For 6 films that contain aluminium, we calculated the ionisation energy, electron affinity and band gap with PBEsol+D3(BJ) in VASP 6.6.1, and the results are collected below. The crystal structures were relaxed beforehand with r2SCAN.

```
crystal          crystal structure   film  ionisation energy (eV)  electron affinity (eV)  band gap (eV)
Al2GaAs3(11-20)               P3m1  6.0 Å                   5.302                     5.0           0.32
Al4GaAs5(010)                   Cm  8.0 Å                   5.316                     4.2           1.10
AlGa2Sb2As(100)               Imm2  4.3 Å                   4.928                     4.1           0.81
AlGa4As5(010)                   Cm  8.1 Å                   5.066                     4.1           1.00
AlBN2(11-20)                   R3m  7.1 Å                   4.865                     2.9           2.00
CaLaAlO4(100)                 I4mm  9.3 Å                   4.413                     1.7           2.73
```

The band gap is largest for CaLaAlO4(100) and smallest for Al2GaAs3(11-20), at 2.73 eV and 0.32 eV respectively. Broadly speaking, crystals whose band gap is larger mostly have a smaller electron affinity. One exception is Al4GaAs5(010) against AlGa2Sb2As(100): Al4GaAs5(010) has the larger band gap (1.10 eV against 0.81 eV), yet its electron affinity is larger, at 4.2 eV compared with 4.1 eV.